## Crystals that contain indium: calculated band gaps

Using VASP 6.6.1 with LAK, band gaps were calculated for 9 crystals that contain indium. The table gives the results. Relaxation of the structures was done separately, with PBE, before the runs listed here. Mean atomic masses come from the formulas, not from the calculations.

| crystal | structure | mean atomic mass (u) | band gap (eV) |
|---|---|---|---|
| Al3In3As5P | P3m1 | 69 | 1.4 |
| Ga4InAs5 | R3m | 77 | 0.6 |
| InSbS2O2 | Cmmm | 55 | 0.4 |
| Al4InAs2P3 | R3m | 47 | 2.0 |
| AlGaIn2N4 | Fmm2 | 48 | 1.4 |
| Al3GaIn2P3N3 | Cm | 43 | 1.6 |
| Sc4AlInOs2 | Pmmm | 88 | 0.0 |
| AlIn3Sb2As2 | Cm | 96 | 0.0 |
| AlInO3 | R3 | 38 | 3.0 |

The mean atomic mass mostly runs against the band gap here, with some exceptions. Compare Al3In3As5P with InSbS2O2. The band gap of Al3In3As5P is 1.4 eV, that of InSbS2O2 0.4 eV, and yet the mean atomic mass of Al3In3As5P (69 u) is higher than that of InSbS2O2 (55 u).